# Crystals of space group P3m1 and their band gaps

The calculations cover 14 crystals of space group P3m1. They were run with PBE0 in VASP. The table collects the resulting band gaps. These calculations use structures that were relaxed with LDA. The column for mean atomic mass comes from the chemical formula alone.

```
crystal  band gap (eV)  mean atomic mass (u)
ZnCdSeS            2.5                 72.21
Cd2SeS             2.5                 83.96
InBN2              2.2                 38.41
Al3AsP2            2.7                 36.30
Si2Ge              1.7                 42.93
La3ScO6            5.8                 55.77
LaYO3              6.4                 55.16
Mg2SeS             4.6                 39.91
ZnHgSe2            1.1                105.98
La3YO6             6.2                 60.16
Ga3As2P            2.6                 65.00
La3GdO6            6.2                 67.00
GaInN2             2.1                 53.14
GaInAs2            1.5                 83.60
```

Of all crystals in the table, LaYO3 has the largest band gap, at 6.4 eV. The smallest band gap belongs to ZnHgSe2, at 1.1 eV. In this table, knowing the mean atomic mass of a crystal tells us little about its band gap. The mean band gap is 6.2 eV for the 4 crystals that contain lanthanum. It is 2.4 eV for the others.